# Results for point defects in crystals that contain antimony: density of states near the Fermi level and maximum atomic spin moment

Listed below are the density of states near the Fermi level and maximum atomic spin moment of 8 point defects in crystals that contain antimony, each of them calculated at the r2SCAN level with VASP 6.6.1. The crystal structures used in these calculations had previously been relaxed with PBEsol.

```
crystal  crystal structure                               defect  DOS within 0.4 eV of the Fermi level (states/eV per atom)  max. spin moment of an atom (μB)
CrSb2               I4/mcm  Sb-on-Cr antisite, cell of 24 atoms                                                       0.54                              3.12
MnPtSb        half-Heusler                               25% Zn                                                       0.19                              4.20
DyNiSb        half-Heusler                               25% Hf                                                       0.51                              4.69
MnCuSb               I-4m2           Bi-doped, cell of 24 atoms                                                       0.19                              4.17
MnNi2Sb            Heusler         Ni vacancy, cell of 31 atoms                                                       0.48                              3.88
Cu2Sb               P4/nmm           Fe-doped, cell of 24 atoms                                                       0.32                              2.48
MnNiSb        half-Heusler         Sb vacancy, cell of 23 atoms                                                       0.33                              4.00
MnCrSb2               Pnnm                                25% V                                                       0.41                              3.58
```

The density of states near the Fermi level offers little guidance as to the maximum atomic spin moment here, since the two show no clear connection across the table.